### The mean nearest-neighbour distance and band gap of crystals that contain rubidium

For 10 crystals that contain rubidium, the following table gives the mean nearest-neighbour distance and band gap as calculated with optB88-vdW in SIESTA 5.4.2.

```
crystal         structure  mean nearest-neighbour distance (Å)  band gap (eV)
RbLaS2               R-3m                                3.042          2.489
Rb2S         antifluorite                                3.349          1.897
Rb2Zr2O5           P4/mmm                                2.253          1.809
Rb2Pt3S4             Fmmm                                2.621          1.213
RbKMg4As2S2          C222                                2.607          1.049
Rb2Pt3Se4            Fmmm                                2.748          0.815
CsRbY2Cd2N4          P222                                2.505          0.337
RbYCdN2              P222                                2.494          0.301
RbNa            CsCl type                                4.163          0.000
RbKAu2            Heusler                                3.414          0.000
```

The 4 crystals that contain sulfur have a mean band gap of 1.662 eV. The others average 0.544 eV. For these crystals, the band gap and the mean nearest-neighbour distance appear to vary independently of each other.